Here you will find calculated values of the maximum atomic spin moment and density of states near the Fermi level for 7 crystals that contain silicon. The calculations were done with RPBE in VASP. The calculations use structures that had first been relaxed with PBE.

```
crystal            max. spin moment of an atom (μB)  DOS within 0.2 eV of the Fermi level (states/eV per atom)
FeSi2 (fluorite)                               0.30                                                       0.81
Zr2VRu3Si3 (Amm2)                              1.09                                                       0.62
Co6SiGe (P4/mmm)                               1.11                                                       1.47
Fe6SiGe (P4/mmm)                               2.19                                                       0.72
Ru6SiGe (P4/mmm)                               0.33                                                       1.66
HfCoNiSi2 (I-4m2)                              0.55                                                       0.56
Mn6SiGe (P4/mmm)                               1.89                                                       1.07
```

Of all crystals in the table, Ru6SiGe has the highest density of states near the Fermi level (1.66 states/eV per atom) and HfCoNiSi2 the lowest (0.56 states/eV per atom). The density of states near the Fermi level does not follow the maximum atomic spin moment in any clear way here. If the table is split into the 4 crystals that contain germanium and the rest, the mean density of states near the Fermi level is 1.23 states/eV per atom for the first group and 0.66 states/eV per atom for the second.